Results for crystals with the hcp structure: density, volume per atom, maximum zone-centre phonon frequency without LO shift and lattice parameter c

The table lists the density, volume per atom, maximum zone-centre phonon frequency without LO shift and lattice parameter c of 8 crystals with the hcp structure, as calculated at the PBE+rVV10L level with VASP 6.6.1.

| crystal | density (g/cm³) | volume per atom (Å³) | max. phonon at Γ, no LO shift (cm⁻¹) | c (Å) |
|---|---|---|---|---|
| Pb | 11.16 | 30.819 | 72 | 5.79 |
| Sn | 7.26 | 27.142 | 104 | 5.47 |
| Re | 20.80 | 14.864 | 114 | 4.48 |
| Ge | 6.29 | 19.166 | 126 | 4.83 |
| Pt | 20.81 | 15.568 | 176 | 4.74 |
| Os | 22.25 | 14.198 | 216 | 4.34 |
| Mg | 1.77 | 22.754 | 254 | 5.15 |
| Ru | 12.38 | 13.555 | 258 | 4.27 |

Among the crystals listed, the maximum zone-centre phonon frequency without LO shift is highest for Ru, at 258 cm⁻¹, and lowest for Pb, at 72 cm⁻¹. Where the maximum zone-centre phonon frequency without LO shift is higher, the lattice parameter c is mostly smaller. Mg goes against this: its maximum zone-centre phonon frequency without LO shift is higher than that of Re (254 cm⁻¹ against 114 cm⁻¹), yet its lattice parameter c is larger (5.15 Å against 4.48 Å).